### Defect formation energy, maximum shift of a host atom, gap between filled and empty levels and outward shift of the neighbours: values for tellurium vacancies

For each of 9 tellurium vacancies, the table records the defect formation energy, maximum shift of a host atom, gap between filled and empty levels and outward shift of the neighbours as calculated with r2SCAN+D3(BJ) in the unnamed code.

| crystal | crystal structure | defect | defect formation energy (eV) | max. shift of a host atom (Å) | gap between filled and empty levels (eV) | mean outward shift of neighbours (Å) |
|---|---|---|---|---|---|---|
| BiSb3Te6 | Cm | Te vacancy (site 5 of 6), cell of 29 atoms | 1.56 | 0.59 | 0.494 | −0.20 |
| Mo4Te3S5 | P3m1 | Te vacancy (site 1 of 3), cell of 35 atoms | 1.91 | 0.04 | 0.000 | −0.04 |
| BiSb5Te9 | Cm | Te vacancy (site 4 of 9), cell of 29 atoms | 1.55 | 0.52 | 0.458 | −0.17 |
| BiSb5Te6Se3 | Cm | Te vacancy (site 5 of 6), cell of 44 atoms | 1.70 | 0.40 | 0.351 | −0.16 |
| Ga3InTe2Se2 | P3m1 | Te vacancy (next to 3 Ga), cell of 31 atoms | 2.83 | 0.21 | 0.209 | −0.20 |
| Bi2Sb4Te9 | Cm | Te vacancy (site 6 of 9), cell of 29 atoms | 1.77 | 0.73 | 0.339 | −0.14 |
| AlGa2Te3 | C2/m | Te vacancy (next to 3 Ga), cell of 35 atoms | 2.77 | 0.71 | 1.079 | −0.21 |
| ThTe2I2 | C2/m | Te vacancy (site 2 of 2), cell of 29 atoms | 0.69 | 1.30 | 1.188 | −1.30 |
| Bi3SbTe6 | Pm | Te vacancy (site 2 of 6), cell of 29 atoms | 2.04 | 0.53 | 0.459 | −0.12 |

No crystal in the table exceeds the maximum shift of a host atom of the Te vacancy in ThTe2I2, which is 1.30 Å, and none falls below that of the Te vacancy in Mo4Te3S5, which is 0.04 Å. As a rule, though not without exceptions, the crystals whose gap between filled and empty levels is larger also have the larger maximum shift of a host atom. One exception is the Te vacancy in Bi3SbTe6: its gap between filled and empty levels of 0.459 eV is larger than the 0.339 eV of the Te vacancy in Bi2Sb4Te9, but its maximum shift of a host atom, 0.53 Å, is smaller than that of the Te vacancy in Bi2Sb4Te9, 0.73 Å.

The defects considered carry no charge, and their energies assume atoms are exchanged with the pure elements.